## The density of states at the Fermi level and Fermi velocity of crystals that contain zirconium

This table gives calculated density of states at the Fermi level and Fermi velocity for 6 crystals that contain zirconium. The method is PBEsol, and the program is SIESTA 5.4.2.

| crystal | structure | DOS at the Fermi level (states/eV per atom) | mean Fermi velocity (×10⁵ m/s) |
|---|---|---|---|
| BaZrSi2 | Amm2 | 0.6 | 3.267 |
| SrZrSi2 | Amm2 | 0.5 | 4.011 |
| CaZrSi2 | Amm2 | 0.5 | 4.121 |
| MgZrTlAg | F-43m | 0.4 | 4.501 |
| ZrNbCN | P4/mmm | 0.4 | 7.943 |
| Zr2CN | P4/mmm | 0.2 | 8.116 |

The Fermi velocity and the density of states at the Fermi level tend to move in opposite directions: a higher Fermi velocity usually comes with a lower density of states at the Fermi level.